The table below gives the formation energy, mean nearest-neighbour distance, elastic constant C12 and shear modulus of 6 crystals that contain lanthanum. I calculated all values with MACE-MPA-0 in MACE.

```
crystal,structure,formation energy (eV/atom),mean nearest-neighbour distance (Å),C12 (GPa),shear modulus (GPa)
LaAl2BiO6,P4/mmm,-2.8068,2.06,137,114
RbLaGe2O6,P4/mmm,-2.1958,2.09,106,107
La3InN,Pm-3m,-0.9036,2.77,42,33
LaBi3,Cu3Au type,-0.5744,3.55,52,5
NaLaBi,I4/mmm,-0.4954,3.33,11,13
LaCd2Ge2,P-3m1,-0.3989,2.85,41,27
```

Ordering the table by shear modulus gives precisely the opposite sequence to ordering it by mean nearest-neighbour distance. The shear modulus ranges from 5 GPa for LaBi3 to 114 GPa for LaAl2BiO6.